## Results for films that contain vanadium: density of states near the Fermi level, net spin moment per atom and surface energy

This memo covers 11 films that contain vanadium. For each, density of states near the Fermi level, net spin moment per atom and surface energy were calculated with PBEsol, using the unnamed code.

```
crystal,crystal structure,film,DOS within 0.2 eV of the Fermi level (states/eV per atom),net moment per atom (μB),surface energy (J/m²)
V2AlFe3(110),P4/mmm,8.0 Å,0.804,0.000,2.72
VCrAs2(110),Pmc2_1,14.4 Å,0.749,0.067,1.53
TiVO4(100),P-42_1m,4.6 Å,0.377,0.167,0.82
ZrVSe4(010),Pc,19.0 Å,0.379,0.168,0.96
HfVN2(11-20),P-6m2,8.9 Å,0.616,0.173,1.66
NbVO4(110),I4_1md,7.0 Å,0.499,0.216,1.02
VCo2Sn(110),Heusler,8.4 Å,0.865,0.229,1.61
VO2(100),P4_2/mnm,4.5 Å,0.391,0.333,0.82
V2O3(0001),R-3c,9.5 Å,0.627,0.517,1.89
ScVSn2(100),Pmn2_1,4.2 Å,0.967,0.681,1.05
VCr2As2I2(001),C2/m,12.2 Å,0.454,1.265,0.10
```

The density of states near the Fermi level ranges from 0.377 states/eV per atom for TiVO4(100) to 0.967 states/eV per atom for ScVSn2(100). Sorting by density of states near the Fermi level roughly sorts by surface energy too. A higher density of states near the Fermi level mostly means a higher surface energy.

The trend fails for ScVSn2(100) and V2O3(0001). Of the two, ScVSn2(100) has the higher density of states near the Fermi level, at 0.967 states/eV per atom against 0.627 states/eV per atom. Yet its surface energy of 1.05 J/m² is lower than the 1.89 J/m² of V2O3(0001). For crystals that contain oxygen (4 of them), the average density of states near the Fermi level is 0.474 states/eV per atom. For the others it is 0.691 states/eV per atom.